We calculated the band gaps of 19 crystals of three elements. The calculations used G0W0@LDA and were run in ABINIT. These calculations start from structures relaxed with a different method, r2SCAN. Unlike the other columns, the mean atomic mass was not calculated. It is taken from the formula.

```
crystal,mean atomic mass (u),band gap (eV)
LiBrO3 (R3m),27.0,6.43
CaLiBr3 (cubic perovskite),57.3,4.95
K3SF (Pm-3m),33.7,4.30
RbGeI3 (R3m),107.8,1.52
CaMgS2 (P4/mmm),32.1,3.61
CaHfO3 (cubic perovskite),53.3,5.49
GaAlP2 (P-4m2),39.7,2.33
Zn3SeS2 (P3m1),56.5,2.29
Al2InAs3 (P3m1),65.6,1.16
LiNbO3 (cubic perovskite),29.6,2.83
GaAl3N4 (P3m1),25.8,4.88
Ca2MgTe3 (P-3m1),81.2,2.76
NbFeBi (half-Heusler),119.2,0.29
RbNaSe (half-Heusler),62.5,3.08
Cd3SeS2 (P3m1),80.1,1.18
CsGeCl3 (cubic perovskite),62.4,1.87
ScTaO4 (Cmmm),48.3,4.21
GaBN2 (P-4m2),27.1,4.57
CsK2Sb (Heusler),83.2,1.51
```

Of all crystals in the table, LiBrO3 has the largest band gap and NbFeBi the smallest. Crystals with a larger band gap mostly have a lower mean atomic mass.

CaLiBr3 and LiNbO3 break the tendency. With 4.95 eV, CaLiBr3 has a larger band gap than LiNbO3, which has 2.83 eV. Yet the mean atomic mass of CaLiBr3, 57.3 u, is higher than that of LiNbO3, 29.6 u. Of the crystals in the table, 4 contain oxygen. They average 4.74 eV in band gap. The remaining crystals average 2.69 eV.